**Crystals that contain barium, calculated band gaps**

The table below lists the band gaps of 8 crystals that contain barium, calculated with revPBE in GPAW 26.7.0. We did not relax the structures with the same method: that step was done with PBE. Unlike the other columns, the mean atomic mass is simply worked out from the formula.

| crystal | mean atomic mass (u) | band gap (eV) |
|---|---|---|
| BaSrZr2O6 (Amm2) | 50.3 | 3.266 |
| BaSrMg4As4 (P-3m1) | 62.2 | 1.169 |
| BaSrMg4Sb4 (P-3m1) | 80.9 | 0.948 |
| Ba2TaBiSe6 (Fm-3m) | 113.8 | 0.553 |
| BaTiSnPbO6 (Ama2) | 60.7 | 2.831 |
| BaSrMg4Bi4 (P-3m1) | 115.8 | 0.547 |
| BaSrMg4P4 (P-3m1) | 44.6 | 1.252 |
| BaSrZr2O6 (P4/mmm) | 50.3 | 3.253 |

BaSrZr2O6 (Amm2) has the largest band gap in the table, 3.266 eV, and BaSrMg4Bi4 the smallest, 0.547 eV. As a rule, the mean atomic mass tends to be lower where the band gap is larger. An example that does not fit is BaSrZr2O6 (Amm2), whose band gap (3.266 eV) is larger than that of BaSrMg4P4 (1.252 eV), although its mean atomic mass (50.3 u) is higher than that of BaSrMg4P4 (44.6 u).